## Crystals that contain nitrogen compared by formation energy and minimum optical phonon frequency

For 9 crystals that contain nitrogen, we calculated the formation energy and minimum optical phonon frequency with PET-OMat-S, using UPET 0.3.1. The results are collected in the table that follows.

```
crystal     structure  formation energy (eV/atom)  min. optical phonon at Γ (cm⁻¹)
Mg2VBiN4        I-4m2                      -0.233                           -375.9
HfGeN2         P4/mmm                      -0.610                           -214.5
Nb2CN          P4/mmm                      -0.730                            -95.0
WMo7N8           P3m1                      -0.468                            -72.7
BaNa2IN        P4/mmm                      -0.584                             47.3
Al2Ga3SbN6         Cm                      -0.499                             52.0
Y2GaBN4            Cm                      -0.907                             54.8
Ta4CN            P312                      -0.801                             79.2
Sc5Al3N8         C2/m                      -1.619                            172.2
```

No crystal here exceeds Mg2VBiN4 in formation energy, which reaches -0.233 eV/atom, and none falls below Sc5Al3N8, at -1.619 eV/atom. As a rule of thumb, the minimum optical phonon frequency runs against the formation energy here. A crystal whose formation energy is higher mostly has a minimum optical phonon frequency that is lower. Compare Al2Ga3SbN6 and Nb2CN: the formation energy is higher for Al2Ga3SbN6 (-0.499 eV/atom, against -0.730 eV/atom), while the minimum optical phonon frequency is higher (52.0 cm⁻¹, against -95.0 cm⁻¹).

The table gives the phonon frequencies of the structure. Where a frequency appears with a minus sign, it is in fact imaginary, and the structure in this form is unstable.